### Crystals of space group C2/m: calculated bulk modulus, formation energy, shear modulus and volume per atom

Using MACE at the MACE-MPA-0 level, I obtained the bulk modulus, formation energy, shear modulus and volume per atom for 12 crystals of space group C2/m, as tabulated below.

```
crystal,bulk modulus (GPa),formation energy (eV/atom),shear modulus (GPa),volume per atom (Å³)
Ta3NbC4,372.41,-0.6174,208,11.252
TaNb4C5,342.84,-0.5689,186,11.380
CoIr2Ru,325.13,0.0352,192,13.606
Ta2Mo3,290.19,-0.1072,97,16.687
HfNb5N6,287.93,-1.1185,96,11.213
ZnAl4CdO8,185.99,-2.5079,85,10.387
MnCo2Ni3,177.92,-0.0234,100,11.323
Mg4SiSnO8,142.74,-2.5927,74,10.996
Sr4CuAgO8,100.22,-1.8337,48,14.330
Ti3Pb2O8,97.09,-2.6369,37,14.116
Al4PtIr2,92.59,-0.5950,40,17.636
K2LaLuS4,39.00,-1.8887,25,27.227
```

Of all entries, Ta3NbC4 has the highest shear modulus (208 GPa) and K2LaLuS4 the lowest (25 GPa). I observe a tendency for the bulk modulus to increase along with the shear modulus, with some exceptions. An exception: MnCo2Ni3 has a higher shear modulus than HfNb5N6 (100 GPa against 96 GPa), yet its bulk modulus of 177.92 GPa is lower than the 287.93 GPa of HfNb5N6. Averaged over the 3 crystals that contain tantalum, the shear modulus is 164 GPa. The remaining crystals average 77 GPa.